Listed are 11 crystals of two elements with their bulk modulus and mean nearest-neighbour distance, all calculated with SCAN as implemented in GPAW 26.7.0.

```
crystal    structure  bulk modulus (GPa)  mean nearest-neighbour distance (Å)
LiI        rock salt                  22                                 3.01
LiBr       rock salt                  29                                 2.74
LiCl       rock salt                  37                                 2.56
InSb     zinc blende                  44                                 2.82
InAs     zinc blende                  58                                 2.63
PbS        rock salt                  59                                 2.98
GeS        rock salt                  71                                 2.69
GaAs        wurtzite                  75                                 2.45
LiF        rock salt                  80                                 2.01
SnC      zinc blende                 137                                 2.18
SiC      zinc blende                 226                                 1.89
```

Crystals with a larger mean nearest-neighbour distance mostly have a lower bulk modulus, though not without exception. PbS and LiCl go against this tendency: PbS has the larger mean nearest-neighbour distance (2.98 Å against 2.56 Å), yet its bulk modulus is higher (59 GPa against 37 GPa). The mean bulk modulus is 116 GPa for the 4 crystals that have the zinc-blende structure and 53 GPa for all others. Among these crystals, the highest bulk modulus belongs to SiC and the lowest bulk modulus to LiI. The bulk modulus decreases steadily through LiF 80 GPa, LiCl 37 GPa, LiBr 29 GPa, LiI 22 GPa, where a single element descends its group.